vdW-DF-cx calculations with SIESTA were performed for 6 films with (001) faces, and the resulting work function, maximum atomic spin moment and density of states near the Fermi level are given in the table. The geometries used here were obtained from an earlier relaxation with PBE.

```
crystal,crystal structure,film,work function (eV),max. spin moment of an atom (μB),DOS within 0.2 eV of the Fermi level (states/eV per atom)
Fe3Ni2(001),Immm,20.0 Å,3.96,2.62,0.9
FeCo4(001),Immm,6.3 Å,4.13,2.68,1.1
Co3Cu2(001),Immm,19.0 Å,4.33,1.61,1.1
NiPd(001),Pmmn,21.6 Å,4.59,0.85,1.7
Ni3Pt2(001),C2/m,4.2 Å,4.62,0.95,1.9
CoNiPt(001),P2/m,19.2 Å,4.97,1.86,1.3
```

A broad positive correlation between work function and density of states near the Fermi level is observed, with a larger work function mostly going together with a higher density of states near the Fermi level. One counterexample is found in CoNiPt(001), whose work function is larger than that of NiPd(001) (4.97 eV against 4.59 eV) while its density of states near the Fermi level is lower (1.3 states/eV per atom against 1.7 states/eV per atom).